## Crystals of three elements and their effective electron mass and minimum direct gap

Below are 7 crystals of three elements. We calculated their effective electron mass and minimum direct gap with RPBE, using ABINIT 10.8.3. We did not relax the structures with the same method. The relaxation was done before, with PBEsol. The column with mean atomic mass is not a result of the calculations. It follows directly from the formula.

| crystal | structure | mean atomic mass (u) | electron mass (mₑ) | minimum direct gap (eV) |
|---|---|---|---|---|
| Al3SbAs2 | P3m1 | 58.76 | 0.11 | 0.7 |
| Al2SbAs | P-4m2 | 62.66 | 0.15 | 0.8 |
| SiSnC2 | P3m1 | 42.70 | 0.41 | 1.8 |
| BaSr2O3 | P-3m1 | 60.09 | 0.54 | 2.9 |
| Cs3CdCl5 | I4/mcm | 76.49 | 0.59 | 3.9 |
| Si3SnO8 | C2 | 27.58 | 0.81 | 3.7 |
| Zr2HfO6 | Immm | 50.77 | 0.86 | 3.7 |

As a rule, a larger minimum direct gap comes with a larger effective electron mass. There may be exceptions. The trend is not strict. For Cs3CdCl5 the minimum direct gap is 3.9 eV, for Zr2HfO6 it is 3.7 eV. So Cs3CdCl5 has the larger minimum direct gap. But the effective electron mass of Cs3CdCl5 (0.59 mₑ) is smaller than that of Zr2HfO6 (0.86 mₑ). Group the crystals by whether they contain oxygen. The 3 that do have a mean minimum direct gap of 3.4 eV. Those that do not have a mean of 1.8 eV.